The following table gives calculated maximum zone-centre phonon frequency without LO shift, shear modulus and longitudinal speed of sound for 9 crystals of space group Cmmm that contain oxygen. The calculations used MACE-MPA-0 as implemented in MACE.

| crystal | max. phonon at Γ, no LO shift (cm⁻¹) | shear modulus (GPa) | longitudinal speed of sound (km/s) |
|---|---|---|---|
| LaWO4 | 781.3 | 49 | 5.470 |
| Ca3ZnO4 | 490.7 | 48 | 6.660 |
| W2MoO9 | 926.3 | 95 | 7.281 |
| MgBi2O6 | 616.5 | 51 | 4.995 |
| HfGeO4 | 762.7 | 104 | 6.545 |
| TaNiO4 | 697.5 | 75 | 5.667 |
| TiGeO4 | 772.8 | 111 | 8.211 |
| ZrGeO4 | 742.1 | 96 | 7.707 |
| TaTeO | 544.4 | 38 | 4.207 |

On the whole, the longitudinal speed of sound increases with the shear modulus, though the trend admits exceptions. Take MgBi2O6 and Ca3ZnO4. The shear modulus of MgBi2O6 is higher, 51 GPa against 48 GPa, but its longitudinal speed of sound, 4.995 km/s, is lower than that of Ca3ZnO4, 6.660 km/s. Moving down the group in the series TiGeO4 111 GPa, ZrGeO4 96 GPa, HfGeO4 104 GPa alters the shear modulus without a consistent rise or fall. A mean shear modulus of 104 GPa applies to the 3 crystals that contain germanium, while the rest average 59 GPa.